For 13 crystals of space group Pm that contain tin, the volume per atom, shear modulus and maximum zone-centre phonon frequency without LO shift were calculated with PET-OMat-S using UPET, and the results are collected in the table.

| crystal | volume per atom (Å³) | shear modulus (GPa) | max. phonon at Γ, no LO shift (cm⁻¹) |
|---|---|---|---|
| Au3Pd3Sn2 | 18.049 | 16.37 | 179 |
| NiAg2Sn | 17.277 | 19.86 | 191 |
| CuAg4PdSn2 | 18.027 | 20.25 | 160 |
| CoAgPdSn | 16.378 | 24.72 | 199 |
| Ti4GeSn2C | 19.276 | 26.45 | 564 |
| Ge12SnPb3 | 28.088 | 26.68 | 253 |
| Si5Sn3 | 25.592 | 31.12 | 444 |
| Co2Pt2SiSn3 | 17.724 | 45.49 | 278 |
| Ni2Pd2Si3Sn | 14.901 | 46.21 | 363 |
| GeSn3C2 | 20.316 | 46.24 | 547 |
| Co3PtSi2Sn2 | 15.391 | 53.01 | 384 |
| Nb3Ni3Si2GeSn | 15.864 | 53.17 | 455 |
| V3Co3Si2GeSn | 14.349 | 58.37 | 441 |

A higher maximum zone-centre phonon frequency without LO shift tended to go with a higher shear modulus in this set. The tendency did not hold for Ti4GeSn2C and Co3PtSi2Sn2. Although the maximum zone-centre phonon frequency without LO shift of Ti4GeSn2C was higher (564 cm⁻¹, compared with 384 cm⁻¹), its shear modulus came out lower (26.45 GPa, compared with 53.01 GPa). Splitting the table gave a mean maximum zone-centre phonon frequency without LO shift of 183 cm⁻¹ for the 3 crystals that contain silver and of 391 cm⁻¹ for the rest. It should be kept in mind that calculations of this kind do not establish that every crystal here can be made. Some are known only on paper.